For 13 crystals that contain oxygen we have calculated the mean nearest-neighbour distance and band gap with PBE+SOC, using the unnamed code, and the results are collected in the following table. The mean atomic mass in the table is not a result of the calculations. It follows directly from the formula.

```
crystal    structure  mean nearest-neighbour distance (Å)  mean atomic mass (u)  band gap (eV)
YbO        rock salt                               2.4022                 94.52            0.0
LaAgO2          R-3m                               2.1516                 69.69            2.8
LiNbO2      P6_3/mmc                               2.1352                 32.96            1.6
KTi2BiO6       Fm-3m                               2.1265                 43.98            1.0
SnO2        P4_2/mnm                               2.0890                 50.24            0.7
ZrHf2TiO8       C222                               2.0206                 52.01            3.0
Zr3TiO8        I-42m                               1.9885                 37.46            3.4
Hf3TiO8        I-42m                               1.9830                 59.28            3.4
TiSn3O8        I-42m                               1.9737                 44.33            1.8
LuYAl2O6       I-42m                               1.9718                 41.38            3.8
AlGaO3           R32                               1.9132                 28.94            3.8
HfSi2O6           C2                               1.6656                 36.74            5.0
Si2GeO6           C2                               1.6449                 24.98            4.6
```

The largest band gap in the table belongs to HfSi2O6 (5.0 eV), the smallest to YbO (0.0 eV). On the whole, the band gap is smaller where the mean nearest-neighbour distance is larger. This is a tendency, not a strict law. Exceptions exist, and LaAgO2 and SnO2 provide one. Although LaAgO2 has the larger mean nearest-neighbour distance of the two, 2.1516 Å against 2.0890 Å, its band gap of 2.8 eV is larger than that of SnO2, 0.7 eV. It is useful to split the table. The 3 crystals that contain hafnium average 3.8 eV in band gap, while the others average 2.4 eV.